The formation energy, band gap and volume per atom shown here were obtained from PW91 calculations in SIESTA for 15 crystals that contain cadmium. The mean atomic mass in the table was not a result of the calculations but followed directly from the formula of each crystal.

| crystal | structure | formation energy (eV/atom) | band gap (eV) | mean atomic mass (u) | volume per atom (Å³) |
|---|---|---|---|---|---|
| Cd2Au3 | C2/m | −0.16 | 0.000 | 163.15 | 19.03 |
| HgCdTe2 | R3m | −0.32 | 0.000 | 142.05 | 36.49 |
| CdHgTeSe | R3m | −0.40 | 0.000 | 129.89 | 33.32 |
| Cd4HgTe5 | R3m | −0.37 | 0.268 | 128.82 | 36.36 |
| LuCdGe | P6_3mc | −0.35 | 0.000 | 120.00 | 21.56 |
| Cd4HgSe5 | R3m | −0.57 | 0.147 | 104.51 | 30.00 |
| CsCdBr3 | cubic perovskite | −1.47 | 0.484 | 97.01 | 35.66 |
| MgCd4Te2Se3 | R3m | −0.65 | 0.358 | 96.61 | 31.84 |
| CdHgS2 | Pmn2_1 | −0.52 | 0.394 | 94.28 | 26.62 |
| Cd6Se5S | C2/m | −0.54 | 0.000 | 91.78 | 23.15 |
| ZnIn4CdSe8 | C2 | −0.60 | 0.800 | 90.63 | 28.87 |
| Cd2SeS | R-3m | −0.56 | 0.000 | 83.96 | 22.21 |
| Cd4HgS5 | R3m | −0.63 | 0.656 | 81.05 | 26.32 |
| MgCd4SeS4 | R3m | −0.85 | 0.949 | 68.12 | 26.30 |
| CdSn3O4 | Cm | −1.06 | 0.397 | 66.57 | 17.61 |

In the series Cd4HgS5 0.656 eV, Cd4HgSe5 0.147 eV, Cd4HgTe5 0.268 eV, only one element changed, moving down a group of the periodic table, but the band gap did not change in one direction throughout. When the crystals were compared, those with a higher formation energy mostly had a smaller band gap. The trend was broken by Cd4HgTe5 and Cd2SeS: although the formation energy of Cd4HgTe5 (−0.37 eV/atom) was higher than that of Cd2SeS (−0.56 eV/atom), its band gap (0.268 eV) was larger than that of Cd2SeS (0.000 eV). Another exception was CdHgS2 compared with Cd4HgSe5. With −0.52 eV/atom, CdHgS2 had the higher formation energy (against −0.57 eV/atom for Cd4HgSe5), yet we obtained a larger band gap for CdHgS2, 0.394 eV against 0.147 eV. Because PW91 tends to give slightly larger volumes than measured, the densities were probably slightly too low.